## Table of Poisson's ratio, refractive index and shear modulus for crystals of three elements

All 9 crystals of three elements in the table were calculated in VASP 6.6.1 with PBEsol, and the Poisson's ratio, refractive index and shear modulus given are the resulting values.

| crystal | structure | Poisson's ratio | long-wavelength refractive index | shear modulus (GPa) |
|---|---|---|---|---|
| Si2P2O | Cmc2_1 | 0.11 | 2.824 | 37 |
| SiGe3C4 | P-43m | 0.18 | 2.791 | 160 |
| Li4BrCl3 | C2/m | 0.23 | 1.790 | 22 |
| Ca2PCl | R-3m | 0.25 | 2.397 | 24 |
| TiSi3C4 | Amm2 | 0.26 | 3.222 | 114 |
| K4SeS | R-3m | 0.29 | 1.808 | 9 |
| Rb4IBr3 | Pm-3m | 0.29 | 1.628 | 6 |
| ZrGeO4 | I4_1/a | 0.32 | 2.223 | 92 |
| HfGeO4 | I-4m2 | 0.35 | 2.054 | 60 |

- Crystals with a higher shear modulus mostly show a higher refractive index as well, with some exceptions.
- One exception is ZrGeO4 against Si2P2O: ZrGeO4 has the higher shear modulus (92 GPa against 37 GPa), yet its refractive index is lower, at 2.223 compared with 2.824.
- The 3 crystals that contain silicon have a mean refractive index of 2.946, compared with 1.983 for the rest.
- Of all the entries, TiSi3C4 comes out with the highest refractive index (3.222) and Rb4IBr3 with the lowest refractive index (1.628).